# Crystals that contain tellurium and their calculated mean nearest-neighbour distances

Below are the mean nearest-neighbour distances of 10 crystals that contain tellurium. They were calculated with revTPSS. The program was VASP. The mean atomic mass is fixed by the composition. It was not calculated.

```
crystal	structure	mean nearest-neighbour distance (Å)	mean atomic mass (u)
BeTe	zinc blende	2.45	68
Pb4TeS3	Pm-3m	3.06	132
Pd2TeSe2S	P2_1	2.38	88
ZnPbTeSe	P3m1	2.67	120
TeSe2	P4_32_12	2.60	95
CdHg3Te4	P-43m	2.84	153
GeTe	rock salt	2.97	100
CdPb4Te4Se	R3m	3.13	153
Hg2TeSe	P-4m2	2.75	152
Ga2TeS2	I4_1md	2.35	66
```

The mean nearest-neighbour distance ranges from 2.35 Å for Ga2TeS2 to 3.13 Å for CdPb4Te4Se. As a rule, a larger mean nearest-neighbour distance goes with a higher mean atomic mass in this table. Compare Pb4TeS3 with CdHg3Te4. The mean nearest-neighbour distance is larger for Pb4TeS3 (3.06 Å against 2.84 Å). The mean atomic mass is lower for Pb4TeS3 (132 u against 153 u). This runs against the tendency. GeTe and Hg2TeSe form another exception. GeTe has the larger mean nearest-neighbour distance, at 2.97 Å against 2.75 Å. Yet its mean atomic mass is lower, at 100 u against 152 u.